### Calculated formation energy and density of states near the Fermi level of crystals of space group Imm2 that contain germanium

Listed below are 12 crystals of space group Imm2 that contain germanium with their formation energy and density of states near the Fermi level, as obtained from PBE calculations in GPAW. Unlike the other quantities, the mean atomic mass requires no calculation beyond the formula.

| crystal | formation energy (eV/atom) | mean atomic mass (u) | DOS within 0.2 eV of the Fermi level (states/eV per atom) |
|---|---|---|---|
| Ce2Al2SiGe | -0.598 | 72 | 2.240 |
| TiSiGe | -0.306 | 50 | 0.523 |
| SrZrSi2Ge2 | -0.286 | 63 | 0.367 |
| Cu2GeSe3 | -0.251 | 73 | 0.171 |
| W2MoSi4Ge2 | -0.240 | 80 | 0.132 |
| NaCdAu2Ge2 | -0.179 | 112 | 0.268 |
| Ge9Sn | 0.017 | 77 | 0.039 |
| GeSn | 0.058 | 96 | 0.056 |
| NaLiGe2 | 0.061 | 44 | 0.105 |
| Ge9Pb | 0.070 | 86 | 0.075 |
| Si3GeC2 | 0.140 | 30 | 0.134 |
| Si3Ge2C | 0.181 | 40 | 0.082 |

The table shows a tendency for the formation energy to be lower in crystals whose density of states near the Fermi level is higher. Against the trend, Si3GeC2, although its density of states near the Fermi level (0.134 states/eV per atom) is higher than that of Ge9Sn (0.039 states/eV per atom), has a formation energy of 0.140 eV/atom, which is higher than the 0.017 eV/atom of Ge9Sn. The highest density of states near the Fermi level in the table belongs to Ce2Al2SiGe (2.240 states/eV per atom), the lowest density of states near the Fermi level to Ge9Sn (0.039 states/eV per atom).